Calculations with optB88-vdW in CP2K provide the density and volume per atom of 6 crystals that contain tantalum, which are given in the table below. The mean atomic mass is not a result of the calculations. It follows directly from the chemical formula.

| crystal | density (g/cm³) | volume per atom (Å³) | mean atomic mass (u) |
|---|---|---|---|
| Ta2CN (P-6m2) | 14.4 | 11.2 | 97.0 |
| Ta2Nb2AsP3 (Cm) | 8.9 | 16.6 | 89.4 |
| Ta3Nb2Si5 (Immm) | 8.4 | 17.2 | 86.9 |
| TaW2MoSe8 (Pmm2) | 8.1 | 21.8 | 106.4 |
| TaS2 (R3m) | 6.9 | 19.7 | 81.7 |
| TaW2MoS8 (P3m1) | 6.6 | 18.8 | 75.1 |

Of the crystals listed, Ta2CN has the highest density, 14.4 g/cm³, and TaW2MoS8 the lowest, 6.6 g/cm³. The volume per atom and the density tend to move in opposite directions: where the volume per atom is larger, the density is usually lower. Not every pair follows this pattern. For TaW2MoSe8 the volume per atom is 21.8 Å³ and for TaW2MoS8 it is 18.8 Å³, so TaW2MoSe8 has the larger volume per atom, yet the density of TaW2MoSe8, 8.1 g/cm³, is higher than the 6.6 g/cm³ of TaW2MoS8. TaW2MoSe8 takes up more volume per atom than TaW2MoS8, yet it is denser. The reason is that its atoms are heavier on average, at 106.4 u against 75.1 u.